We use Quantum ESPRESSO 7.5 to calculate, with PBEsol, the maximum atomic spin moment and mean nearest-neighbour distance of 6 films with (010) faces. The table collects the results.

```
crystal,crystal structure,film,max. spin moment of an atom (μB),mean nearest-neighbour distance (Å)
MnFeCo2(010),Imm2,4.0 Å,3.312,2.34
Nb2CrCN2(010),Imm2,6.5 Å,2.018,2.06
NaCoF4(010),Cmmm,10.7 Å,2.940,1.96
CrPbO4(010),Cmmm,10.1 Å,1.720,1.95
TaCrO4(010),Cmmm,6.6 Å,2.268,1.92
TiVO4(010),Cmmm,13.0 Å,0.799,1.86
```

Where the mean nearest-neighbour distance is larger, the maximum atomic spin moment tends to be larger too. The tendency fails for Nb2CrCN2(010) against NaCoF4(010): the mean nearest-neighbour distance of Nb2CrCN2(010) is larger (2.06 Å versus 1.96 Å), and still its maximum atomic spin moment is smaller (2.018 μB versus 2.940 μB).